## Results for crystals of space group I-4 that contain nitrogen: mean nearest-neighbour distance and band gap

We calculated mean nearest-neighbour distance and band gap for 12 crystals of space group I-4 that contain nitrogen with PBE. VASP was used for all runs. The results are listed below.

| crystal | mean nearest-neighbour distance (Å) | band gap (eV) |
|---|---|---|
| LiAlSi2N4 | 1.8073 | 3.304 |
| HfGe5N8 | 1.8735 | 1.247 |
| SiGe5N8 | 1.8192 | 1.987 |
| AlAgSi2N4 | 1.8461 | 1.703 |
| ZrSi4GeN8 | 1.7775 | 2.275 |
| ZnSi2GeN4 | 1.8728 | 0.000 |
| Al5AsN4 | 1.9684 | 1.865 |
| MgZnSiSnN4 | 1.8897 | 1.625 |
| SiGe4SnN8 | 1.8299 | 1.471 |
| AlNO4 | 1.4510 | 5.667 |
| Zr5SiN8 | 1.9376 | 1.527 |
| Si2GeSnN4 | 1.9385 | 0.000 |

Averaged over the 4 crystals that contain aluminium, the band gap is 3.135 eV. Over the remaining crystals it is 1.266 eV. Where the band gap is larger, the mean nearest-neighbour distance is mostly smaller. The tendency does not hold for Al5AsN4 and ZnSi2GeN4. Here Al5AsN4 has the larger band gap, 1.865 eV against 0.000 eV, but a larger mean nearest-neighbour distance, 1.9684 Å against 1.8728 Å.